For 9 crystals of space group P4/mmm, the density and mean nearest-neighbour distance were calculated with revTPSS using VASP, and the results are collected in the table below. The mean atomic mass requires no calculation. It is obtained from the formula of each crystal.

```
crystal    density (g/cm³)  mean atomic mass (u)  mean nearest-neighbour distance (Å)
CaSnPb2                8.4                143.30                               3.4114
CaCdSn2                6.5                 97.48                               3.2501
SnPbTe2                7.3                145.28                               3.2102
MgSnSe2                5.2                 75.24                               2.8862
Mg4SiGe                2.6                 32.99                               2.7507
Ge4Se3S                5.4                 69.94                               2.7450
Ti2Fe4SnC              8.1                 56.23                               2.4290
ZrNbC2                 7.2                 52.04                               2.2788
KLaHf2O6               7.6                 63.10                               2.2099
```

Crystals with a larger mean nearest-neighbour distance tend to have a higher mean atomic mass as well, although the relation is not strict. Mg4SiGe departs from this tendency: its mean nearest-neighbour distance is larger than that of KLaHf2O6 (2.7507 Å against 2.2099 Å), yet its mean atomic mass is lower (32.99 u against 63.10 u).